Listed here are 6 crystals of space group P2_1/m with their formation energy, density and net spin moment per atom. All values were calculated with PBEsol in the unnamed plane-wave code.

| crystal | formation energy (eV/atom) | density (g/cm³) | net moment per atom (μB) |
|---|---|---|---|
| VWO4 | −2.12 | 7.5 | 0.2 |
| HfVS4 | −1.14 | 5.7 | 0.2 |
| Mn2CoNiP2 | −0.68 | 7.4 | 0.8 |
| CoNiPd2Pt2 | −0.05 | 14.8 | 0.7 |
| FeCo | 0.02 | 8.7 | 2.1 |
| CoNiRu | 0.14 | 10.6 | 0.5 |

Among these crystals, the highest density belongs to CoNiPd2Pt2, at 14.8 g/cm³, and the lowest to HfVS4, at 5.7 g/cm³. There is a tendency for the density to be higher where the formation energy is higher.

This does not hold for HfVS4 and VWO4. The formation energy of HfVS4 is higher (−1.14 eV/atom against −2.12 eV/atom), while its density is lower (5.7 g/cm³ against 7.5 g/cm³). A mean density of 10.9 g/cm³ holds for the 3 crystals that contain nickel, against 7.3 g/cm³ for all others.